Computed change in volume per atom and distance to the site's neighbours across point defects in crystals that contain selenium

None of the values below were measured. The change in volume per atom and distance to the site's neighbours of these 6 point defects in crystals that contain selenium were calculated with LDA in CP2K.

```json
[
  {"crystal": "Ni3Pb2Se2", "crystal structure": "R-3m", "defect": "25% Ga", "change in volume (%)": -4.146, "mean distance to neighbours (Å)": 2.7573},
  {"crystal": "Cd3TeSe2", "crystal structure": "P3m1", "defect": "25% P", "change in volume (%)": -2.402, "mean distance to neighbours (Å)": 2.5351},
  {"crystal": "Al4TeSeS2", "crystal structure": "P3m1", "defect": "Zn-doped, cell of 32 atoms", "change in volume (%)": -1.760, "mean distance to neighbours (Å)": 2.3927},
  {"crystal": "MoSeS", "crystal structure": "P-6m2", "defect": "25% P", "change in volume (%)": -1.179, "mean distance to neighbours (Å)": 2.4209},
  {"crystal": "Se", "crystal structure": "P3_221", "defect": "3.7% P", "change in volume (%)": -0.631, "mean distance to neighbours (Å)": 2.3261},
  {"crystal": "Bi4Se3", "crystal structure": "R-3m", "defect": "6.25% Pb", "change in volume (%)": -0.269, "mean distance to neighbours (Å)": 2.9987}
]
```

Whatever connection there may be between distance to the site's neighbours and change in volume per atom, it does not show up in these numbers.